The table holds calculated formation energies. It covers 16 crystals that contain phosphorus. The calculations used PBE in VASP 6.6.1. The mean atomic mass is not a calculated result. It follows from the formula.

<table>
<tr><th>crystal</th><th>structure</th><th>formation energy (eV/atom)</th><th>mean atomic mass (u)</th></tr>
<tr><td>Sr3Hg3As2P</td><td>P-6</td><td>-0.64</td><td>116.2</td></tr>
<tr><td>LuCo2P2</td><td>I4/mmm</td><td>-0.95</td><td>71.0</td></tr>
<tr><td>Ca2SnPCl3</td><td>P4/mmm</td><td>-1.53</td><td>48.0</td></tr>
<tr><td>Fe3NiAsP</td><td>Pmc2_1</td><td>-0.29</td><td>55.4</td></tr>
<tr><td>SmV4P2</td><td>P4_2/mnm</td><td>-0.74</td><td>59.4</td></tr>
<tr><td>In4AsPO10</td><td>P1</td><td>-1.62</td><td>45.3</td></tr>
<tr><td>Ca2Ni4Cu2P5</td><td>I4/mmm</td><td>-0.68</td><td>45.9</td></tr>
<tr><td>Al3Ga2As2P3</td><td>Cm</td><td>-0.50</td><td>46.3</td></tr>
<tr><td>Ti2P4Se</td><td>P-6m2</td><td>-0.10</td><td>42.7</td></tr>
<tr><td>LaCo4P12</td><td>Im-3</td><td>-0.59</td><td>43.9</td></tr>
<tr><td>SrHgPI</td><td>Pmm2</td><td>-0.75</td><td>111.5</td></tr>
<tr><td>Ti3P2Te3</td><td>P-62m</td><td>-0.33</td><td>73.5</td></tr>
<tr><td>AlGa2P3</td><td>P3m1</td><td>-0.49</td><td>43.2</td></tr>
<tr><td>Zr4CoNi2P8</td><td>P-4m2</td><td>-0.98</td><td>52.6</td></tr>
<tr><td>GeSn2P4</td><td>P2_1/m</td><td>0.24</td><td>62.0</td></tr>
<tr><td>In4BiSbP2</td><td>Pmm2</td><td>-0.09</td><td>106.5</td></tr>
</table>

Of all entries, GeSn2P4 has the highest formation energy: 0.24 eV/atom. At the other end is In4AsPO10, with -1.62 eV/atom. In this table the mean atomic mass and the formation energy show no clear relation. The mean atomic mass is almost equal for In4AsPO10 (45.3 u) and Ca2Ni4Cu2P5 (45.9 u). The formation energy is not: -1.62 eV/atom against -0.68 eV/atom.